**Calculated electron affinity, band gap and ionisation energy of single layers**

We calculated the electron affinity, band gap and ionisation energy of 6 single layers with LDA in GPAW 26.7.0 with local orbitals. The results are collected in the table. The crystal structures were relaxed beforehand with r2SCAN+rVV10.

```
crystal	electron affinity (eV)	band gap (eV)	ionisation energy (eV)
B2O3	2.33	5.0	7.4
SnPS3	4.19	1.6	5.8
Ge2Bi2Se5	4.83	0.6	5.5
SiC	2.69	2.4	5.1
GeH	3.62	1.2	4.8
Ge2TeSe	3.69	0.9	4.6
```

Ge2Bi2Se5 shows the largest electron affinity in the table, 4.83 eV, while B2O3 shows the smallest, 2.33 eV. Crystals with a larger electron affinity mostly have a smaller band gap. SnPS3 and GeH run against this tendency. The electron affinity is 4.19 eV for SnPS3 and 3.62 eV for GeH, but the band gap of SnPS3, 1.6 eV, is larger than that of GeH, 1.2 eV.